## Formation energy and density, crystals of space group Immm

Below are formation energy and density of 7 crystals of space group Immm. All values were calculated with optB86b-vdW in VASP.

| crystal | formation energy (eV/atom) | density (g/cm³) |
|---|---|---|
| Ni2RuSi6 | -0.356 | 5.2 |
| BaMg2O3 | -2.882 | 4.9 |
| Ni2IrSi6 | -0.410 | 6.3 |
| Ni2Mo | -0.103 | 9.8 |
| CoNi2Si6 | -0.413 | 4.9 |
| VNi2 | -0.256 | 8.3 |
| SrMg2O3 | -2.918 | 4.1 |

Crystals with a higher density mostly have a higher formation energy, with some exceptions. Ni2IrSi6 and Ni2RuSi6 go against this: Ni2IrSi6 has the higher density (6.3 g/cm³ against 5.2 g/cm³) but the lower formation energy (-0.410 eV/atom against -0.356 eV/atom).